Elemental crystals: calculated mean nearest-neighbour distance and product of resistivity and mean free path

Calculations with PBEsol in GPAW supplied the mean nearest-neighbour distance and product of resistivity and mean free path shown here for 12 elemental crystals.

| crystal | structure | mean nearest-neighbour distance (Å) | resistivity × mean free path (×10⁻¹⁶ Ω m²) |
|---|---|---|---|
| Ba | I4/mmm | 4.237 | 23.1 |
| Sr | bcc | 4.049 | 30.2 |
| Y | hcp | 3.483 | 9.8 |
| Tl | hcp | 3.367 | 10.6 |
| In | fcc | 3.302 | 6.8 |
| Zr | fcc | 3.153 | 5.7 |
| Cd | P6_3/mmc | 2.982 | 10.0 |
| Al | fcc | 2.842 | 5.0 |
| Ti | bcc | 2.778 | 4.6 |
| Pd | fcc | 2.741 | 4.1 |
| Ir | P4_2/mnm | 2.644 | 5.9 |
| Co | fcc | 2.458 | 4.5 |

Sr has the largest product of resistivity and mean free path in the table, at 30.2 ×10⁻¹⁶ Ω m², and Pd the smallest, at 4.1 ×10⁻¹⁶ Ω m². Crystals with a larger mean nearest-neighbour distance mostly have a larger product of resistivity and mean free path as well, though not without exceptions. For In (mean nearest-neighbour distance 3.302 Å, product of resistivity and mean free path 6.8 ×10⁻¹⁶ Ω m²) and Cd (mean nearest-neighbour distance 2.982 Å, product of resistivity and mean free path 10.0 ×10⁻¹⁶ Ω m²), the tendency fails: the larger mean nearest-neighbour distance belongs to In, yet its product of resistivity and mean free path is smaller. Also against the trend: Al has a larger mean nearest-neighbour distance than Ir (2.842 Å vs. 2.644 Å) but a smaller product of resistivity and mean free path (5.0 ×10⁻¹⁶ Ω m² vs. 5.9 ×10⁻¹⁶ Ω m²).